Calculation results for crystals of space group Imm2, bulk modulus, density and mean nearest-neighbour distance

This table holds calculated bulk modulus, density and mean nearest-neighbour distance for 8 crystals of space group Imm2. The method was PET-MAD-S 1.6, run in UPET 0.3.1. The column of mean atomic mass is not output of the calculations. It is taken from the formula.

| crystal | bulk modulus (GPa) | density (g/cm³) | mean nearest-neighbour distance (Å) | mean atomic mass (u) |
|---|---|---|---|---|
| Si5Ge2Sn2C | 82 | 4.3 | 2.3238 | 53.5 |
| AlGaInP3 | 74 | 3.8 | 2.4033 | 50.7 |
| Si5Ge3Sn2 | 69 | 4.2 | 2.4445 | 59.6 |
| Ga3As2P | 67 | 4.9 | 2.3954 | 65.0 |
| Al3In2As3P2 | 67 | 4.1 | 2.4621 | 59.7 |
| Ga3Sb2P | 56 | 5.2 | 2.4673 | 80.6 |
| ZnCd4Se5 | 50 | 5.5 | 2.5739 | 91.0 |
| Ga3Bi2P | 49 | 6.6 | 2.5028 | 109.7 |

For Si5Ge2Sn2C, the bulk modulus is 82 GPa. No other crystal here reaches that. At the other end stands Ga3Bi2P, with 49 GPa. Where the mean atomic mass is higher, the bulk modulus is mostly lower. Si5Ge2Sn2C is an exception. Its mean atomic mass is higher than that of AlGaInP3, 53.5 u against 50.7 u. Yet its bulk modulus is higher, 82 GPa against 74 GPa. In the series Ga3As2P 67 GPa, Ga3Sb2P 56 GPa, Ga3Bi2P 49 GPa, one element changes, going down a group. The bulk modulus falls at each step.